Films that contain yttrium: band gap and ionisation energy

Using CP2K 2026.2 with LDA, we calculated the band gap and ionisation energy for 15 films that contain yttrium. The table shows what came out. All structures used here had first been relaxed with PBEsol.

| crystal | crystal structure | film | band gap (eV) | ionisation energy (eV) |
|---|---|---|---|---|
| YAlO3(11-20) | R-3c | 10.5 Å | 4.036 | 6.91 |
| YScO3(11-20) | R3c | 11.1 Å | 3.605 | 6.26 |
| Y2ScAlO6(11-20) | P-6m2 | 3.5 Å | 3.525 | 6.25 |
| LaYSc2O6(010) | Cm | 3.5 Å | 2.834 | 5.55 |
| Y2O3(0001) | R-3c | 10.0 Å | 2.543 | 3.91 |
| La2YCu3O6(110) | C2/m | 3.6 Å | 1.787 | 4.45 |
| YAl2N3(110) | Cmc2_1 | 5.0 Å | 1.776 | 3.76 |
| YAlN2(11-20) | R-3m | 9.6 Å | 1.318 | 3.57 |
| YN(110) | rock salt | 6.9 Å | 0.909 | 3.16 |
| YGa2InN4(010) | – | 12 Å, Y at the surface | 0.705 | 3.34 |
| YScInN3(110) | I4mm | 4.7 Å | 0.604 | 3.94 |
| YScAlN3(11-20) | P3m1 | 4.8 Å | 0.571 | 3.74 |
| YScIn2N4(11-20) | R-3m | 6.7 Å | 0.282 | 4.39 |
| YCrO3(001) | Pnma | 7.8 Å | 0.250 | 4.22 |
| Ca2Y2As2C(11-20) | P-6m2 | 4.2 Å | 0.163 | 3.18 |

YAlO3(11-20) has the highest ionisation energy here, 6.91 eV, while YN(110) has the lowest ionisation energy, 3.16 eV. As a rule of thumb for this table, the ionisation energy is higher in crystals whose band gap is larger. YAlN2(11-20) and YScIn2N4(11-20) go against this. Although YAlN2(11-20) has the larger band gap of the two, 1.318 eV against 0.282 eV, its ionisation energy is lower, 3.57 eV against 4.39 eV. Taking only the 7 crystals that contain oxygen, we get a mean ionisation energy of 5.36 eV. The other crystals give 3.63 eV.